In the following table, 8 crystals of the NiAs type are compared by their lattice parameter c and formation energy. These values come from calculations with MACE-MPA-0 in MACE 0.3.16.

| crystal | c (Å) | formation energy (eV/atom) |
|---|---|---|
| FeTe | 5.0124 | 0.041 |
| CoTe | 5.3103 | -0.083 |
| PtGe | 5.4307 | -0.457 |
| PdS | 5.5813 | -0.157 |
| VP | 6.1360 | -0.822 |
| SrO | 6.2682 | -2.785 |
| HfSe | 7.3704 | -1.070 |
| ThSi | 7.6803 | -0.325 |

The lattice parameter c and the formation energy tend to move in opposite directions, so a larger lattice parameter c usually comes with a lower formation energy. ThSi and VP go against this tendency. ThSi has the larger lattice parameter c of the two (7.6803 Å against 6.1360 Å), but its formation energy (-0.325 eV/atom) is higher than that of VP (-0.822 eV/atom). The highest formation energy is found for FeTe and the lowest for SrO, with values of 0.041 eV/atom and -2.785 eV/atom.